### Calculated formation energy and mean nearest-neighbour distance for crystals that contain titanium

For 11 crystals that contain titanium, formation energy and mean nearest-neighbour distance as calculated with PBEsol using VASP.

| crystal | formation energy (eV/atom) | mean nearest-neighbour distance (Å) |
|---|---|---|
| ZrTiGe2O8 (I-4m2) | -2.4687 | 1.801 |
| TiGeO4 (P-4m2) | -2.3011 | 1.853 |
| Sc2TiAlO6 (P4/mmm) | -2.8864 | 1.989 |
| NaHfTiBiO6 (F-43m) | -2.5269 | 2.113 |
| Ti2NbCN2 (P-3m1) | -1.3927 | 2.139 |
| Zr4Ti3N7 (C2/m) | -1.9132 | 2.165 |
| TiNi8Si6Ge (R3) | -0.5038 | 2.341 |
| Ti3Ga2Cu3B (Amm2) | -0.2037 | 2.374 |
| ZrTi3Si8 (Cm) | -0.6725 | 2.497 |
| ZrTi2WGe4 (I-4m2) | -0.2636 | 2.558 |
| TiAl5 (C2/m) | -0.1465 | 2.783 |

Formation energy is highest for TiAl5 (-0.1465 eV/atom) and lowest for Sc2TiAlO6 (-2.8864 eV/atom). Where mean nearest-neighbour distance is larger, formation energy is mostly higher as well. An exception is Sc2TiAlO6: its mean nearest-neighbour distance is larger than that of ZrTiGe2O8 (1.989 Å against 1.801 Å), yet its formation energy is lower (-2.8864 eV/atom against -2.4687 eV/atom). NaHfTiBiO6 and Ti2NbCN2 have nearly the same mean nearest-neighbour distance (2.113 Å, 2.139 Å) but clearly different formation energy (-2.5269 eV/atom, -1.3927 eV/atom).